## Crystals that contain nitrogen: calculated formation energy and density

This table collects rVV10 results for the formation energy and density of 11 crystals that contain nitrogen. I performed the calculations with the unnamed plane-wave code. Note on the mass column: these values follow from the formulas and were not computed.

| crystal | formation energy (eV/atom) | mean atomic mass (u) | density (g/cm³) |
|---|---|---|---|
| AuBiNCl (R3m) | 0.4427 | 113.9 | 8.59 |
| Ga3Sb2As3N4 (P3m1) | 0.0847 | 61.1 | 5.57 |
| HgH4C3I2N (P-1) | −0.2420 | 46.2 | 4.37 |
| AgNO2 (Imm2) | −0.2139 | 38.5 | 4.68 |
| InBN2 (Pmma) | 0.0354 | 38.4 | 4.84 |
| Te2H3C4NO (P-1) | −0.0100 | 30.6 | 3.48 |
| AgC2N3 (Cmcm) | 0.3203 | 29.0 | 3.40 |
| Al2B4PN5 (Cm) | −0.8095 | 16.5 | 2.22 |
| NaCNO (Cm) | −1.0326 | 16.3 | 1.96 |
| B3PN2 (P6_3/mmc) | −0.1066 | 15.2 | 2.17 |
| H5C5N3O (P-1) | −0.2162 | 8.8 | 1.56 |

- In general, the formation energy is higher where the density is higher, although the trend is not strict.
- An exception: HgH4C3I2N has a higher density than B3PN2 (4.37 g/cm³ against 2.17 g/cm³), yet its formation energy of −0.2420 eV/atom is lower than the −0.1066 eV/atom of B3PN2.
- I find another exception in AgNO2 and AgC2N3. With 4.68 g/cm³ against 3.40 g/cm³, AgNO2 has the higher density, but its formation energy is lower than that of AgC2N3, at −0.2139 eV/atom compared with 0.3203 eV/atom.
- I find the highest formation energy for AuBiNCl and the lowest for NaCNO, at 0.4427 eV/atom and −1.0326 eV/atom respectively.